**On the density, minimum optical phonon frequency, elastic constant C13 and elastic constant C44 of crystals that contain tellurium**

Here we turn to 18 crystals that contain tellurium. Their density, minimum optical phonon frequency, elastic constant C13 and elastic constant C44, as listed in the table, come from calculations with PET-MAD-S 1.6 performed in UPET 0.3.1.

```
crystal             density (g/cm³)  min. optical phonon at Γ (cm⁻¹)  C13 (GPa)  C44 (GPa)
LiInTe2 (P3m1)                4.765                             33.4         12          5
TiTl2CdTe4 (I-42m)            6.838                             12.3         14         11
Ti2P4Te (P-6m2)               3.365                           -212.5         24         11
Hg6TeSe2S3 (P3m1)             7.616                             15.2         34         11
Cu2TeS (I-42d)                5.734                             68.6         72         13
Cd3TeSeS (P3m1)               5.384                             30.0         32         13
Cd5TeS4 (R3m)                 5.013                             25.1         39         14
Zn3Hg3Te5Se (P3m1)            6.771                             18.1         29         15
Hg4Te3Se (P-4m2)              7.702                             18.6         36         18
LiSbTe2 (P-3m1)               5.620                             60.0         19         18
Zn2HgTe2S (P3m1)              6.184                             27.6         32         19
AlGaAg2Te4 (I-4)              5.558                             34.7         38         23
Zn5Te2S3 (R3m)                4.897                             36.3         35         26
Cd5TeS4 (R-3m)                6.290                             41.5         53         33
Al2TeC (R3m)                  4.179                            117.7         32         34
Zn3Te2Se (I-4m2)              5.533                             58.5         39         36
Mg5Te3Se2 (R-3m)              4.601                             47.2         30         36
TeO3 (R-3c)                   6.310                            224.7         90        168
```

Within this set, TeO3 shows the highest elastic constant C44 and LiInTe2 the lowest. Broadly speaking, elastic constant C44 and minimum optical phonon frequency move together: the crystals whose elastic constant C44 is higher mostly show a higher minimum optical phonon frequency. A comparison of AlGaAg2Te4 with Cu2TeS runs the other way. With 23 GPa against 13 GPa, the elastic constant C44 of AlGaAg2Te4 is higher, while its minimum optical phonon frequency, 34.7 cm⁻¹ against 68.6 cm⁻¹, is lower.

Negative values in this table are the conventional way of reporting imaginary phonon frequencies. Wherever one appears, the structure in this form is not stable.